# Distance to the site's neighbours and change in volume per atom of point defects in crystals that contain tin

For 10 point defects in crystals that contain tin, the distance to the site's neighbours and change in volume per atom were calculated with r2SCAN in VASP and are given in the table.

\begin{tabular}{lrrrr}
\hline
crystal & crystal structure & defect & mean distance to neighbours (Å) & change in volume (\%) \\
\hline
Ni3Sn3Bi & Cm & 16.7\% Cu & 2.74 & 1.567 \\
Si3Ge3Sn4 & Imm2 & 12.5\% As & 2.53 & -1.194 \\
SnTe & rock salt & Bi-doped, cell of 32 atoms & 3.21 & 0.266 \\
SnSeS & C2 & Sb-doped, cell of 24 atoms & 2.73 & 0.265 \\
AuSn & NiAs type & 6.25\% Pd & 2.82 & -1.532 \\
Ge3SnO8 & Cmmm & P-doped, cell of 24 atoms & 2.10 & 7.728 \\
SnPb4S5 & R-3m & 6.25\% Ga & 2.92 & -1.483 \\
Si3Sn5 & Cm & 10\% C & 2.31 & -8.871 \\
CuAg5Sn2 & Pm & 25\% Cd & 2.94 & -1.274 \\
Sn3N4 & Fd-3m & Ga-doped, cell of 28 atoms & 2.02 & -1.378 \\
\hline
\end{tabular}

A change in volume per atom of 7.728 % is calculated for P-doped Ge3SnO8, the largest value in the table. The smallest, -8.871 %, belongs to Si3Sn5 with 10% C. The change in volume per atom and the distance to the site's neighbours do not appear to be related in any clear way here.